# Data brief on crystals of space group P2/m that contain iron: net spin moment per atom and density of states near the Fermi level

The table holds calculated net spin moment per atom and density of states near the Fermi level for 8 crystals of space group P2/m that contain iron. All runs used WC in FLEUR. I used structures that had already been relaxed with PBE.

| crystal | net moment per atom (μB) | DOS within 0.2 eV of the Fermi level (states/eV per atom) |
|---|---|---|
| FeCo3Ni4 | 1.2 | 1.13 |
| Fe2CoPt | 1.8 | 1.03 |
| MnFe7 | 2.0 | 0.98 |
| Fe2CoNi | 1.9 | 0.97 |
| Fe2NiPt3 | 1.3 | 0.97 |
| FeCoNi | 1.6 | 0.83 |
| ZnFe6Sn | 1.8 | 0.72 |
| ZnGaFe6 | 1.7 | 0.70 |

The net spin moment per atom is largest for MnFe7 and smallest for FeCo3Ni4, at 2.0 μB and 1.2 μB respectively. Across this table, knowing the density of states near the Fermi level says little about the net spin moment per atom. The crystals that contain nickel, 4 in number, average 1.5 μB in net spin moment per atom, while the rest average 1.8 μB.